Here we collect 11 point defects in crystals that contain phosphorus. For each one the table gives the distance to the site's neighbours, change in volume per atom and density of states near the Fermi level, calculated with HSE06 using the unnamed code.

| crystal | crystal structure | defect | mean distance to neighbours (Å) | change in volume (%) | DOS within 0.4 eV of the Fermi level (states/eV per atom) |
|---|---|---|---|---|---|
| Sc2BiP | P6_3/mmc | Sn-doped, cell of 32 atoms | 3.00 | -0.8 | 0.360 |
| Ti2SbP | P6_3/mmc | 12.5% Cd | 2.91 | 0.2 | 0.384 |
| GaPt5P | P4/mmm | Cd-doped, cell of 28 atoms | 2.84 | 1.0 | 0.158 |
| MgPt5P | P4/mmm | Ag-doped, cell of 28 atoms | 2.83 | 0.7 | 0.359 |
| MoP | WC type | La-doped, cell of 36 atoms | 2.65 | 4.0 | 0.322 |
| Sc7P3 | P6_3mc | W-doped, cell of 40 atoms | 2.63 | -1.7 | 0.526 |
| InP | rock salt | N-doped, cell of 32 atoms | 2.62 | 0.6 | 0.238 |
| MoP2 | Cmc2_1 | 12.5% Ag | 2.60 | 2.6 | 0.165 |
| AlP | NiAs type | 4.17% Si | 2.58 | 0.6 | 0.117 |
| Ba3Zn2Au2P4 | P-3m1 | Cu-doped, cell of 44 atoms | 2.56 | -0.4 | 0.056 |
| B7P2N5 | R3m | 12.5% Si | 1.89 | 0.0 | 0.041 |

Crystals with a larger distance to the site's neighbours tend to have a higher density of states near the Fermi level as well, though not in every case. An example that breaks the pattern: Cd-doped GaPt5P (distance to the site's neighbours 2.84 Å, density of states near the Fermi level 0.158 states/eV per atom) and W-doped Sc7P3 (distance to the site's neighbours 2.63 Å, density of states near the Fermi level 0.526 states/eV per atom). Although the distance to the site's neighbours of Cd-doped GaPt5P is larger, its density of states near the Fermi level is lower. The distance to the site's neighbours of W-doped Sc7P3 (2.63 Å) is very close to that of N-doped InP (2.62 Å). Their density of states near the Fermi level, 0.526 states/eV per atom and 0.238 states/eV per atom, is clearly different. The distance to the site's neighbours ranges from 1.89 Å for B7P2N5 with 12.5% Si up to 3.00 Å for Sn-doped Sc2BiP.